We ran SevenNet-l3i5 calculations in SevenNet for 6 crystals of space group C2. The table shows the resulting density and mean nearest-neighbour distance. The mean atomic mass is not a calculated result. It follows from the formula.

| crystal | mean atomic mass (u) | density (g/cm³) | mean nearest-neighbour distance (Å) |
|---|---|---|---|
| K4ZrHfF12 | 36.34 | 3.99 | 2.24 |
| Ni3Sb2PCl | 69.43 | 6.56 | 2.30 |
| Li4YVO6 | 21.97 | 3.69 | 2.00 |
| Ga2NiSe2S2 | 60.03 | 4.47 | 2.29 |
| Li4YNbO6 | 25.46 | 3.99 | 2.08 |
| Li4YTaO6 | 32.80 | 5.16 | 2.06 |

Where the mean nearest-neighbour distance is larger, the mean atomic mass is usually higher too. An example against the trend: Li4YNbO6 has a mean nearest-neighbour distance of 2.08 Å, Li4YTaO6 one of 2.06 Å. The mean atomic mass of Li4YNbO6 is 25.46 u, which is lower than 32.80 u for Li4YTaO6. Ni3Sb2PCl has the largest mean nearest-neighbour distance here (2.30 Å). Li4YVO6 has the smallest (2.00 Å). The series Li4YVO6 2.00 Å, Li4YNbO6 2.08 Å, Li4YTaO6 2.06 Å changes one element down a group. The mean nearest-neighbour distance rises at some steps and falls at others.